**Minimum optical phonon frequency, band gap, elastic constant C11 and elastic constant C44 across a set of crystals of space group Fm-3m that contain bismuth**

What follows is a table of 7 crystals of space group Fm-3m that contain bismuth together with their minimum optical phonon frequency, band gap, elastic constant C11 and elastic constant C44. The values are not measured but calculated, using PBEsol as implemented in the unnamed code.

```
crystal    min. optical phonon at Γ (cm⁻¹)  band gap (eV)  C11 (GPa)  C44 (GPa)
K2TaBiO6                             68.19           0.66     348.34         79
Li3Bi                               166.66           0.39      41.44         43
Ca6BiSbN2                            84.10           0.32     130.08         52
Ca6SiBiN2                            64.24           0.00     122.23         47
Ba2FeBiO6                            56.85           0.00     255.27         55
Ca6PbBiN2                            70.13           0.00     110.76         46
Ca6SnBiN2                            81.10           0.00     114.10         47
```

The highest elastic constant C11 in the table belongs to K2TaBiO6 and the lowest to Li3Bi, the two values being 348.34 GPa and 41.44 GPa. The elastic constant C44 and the elastic constant C11 tend to go together: where the elastic constant C44 is higher, the elastic constant C11 is mostly higher as well. Among the 4 crystals that contain calcium, the elastic constant C11 is 119.29 GPa on average, while the remaining crystals give a mean of 215.02 GPa.

Calculations of this kind do not show whether all of these crystals can actually be made, and some of them exist only on paper.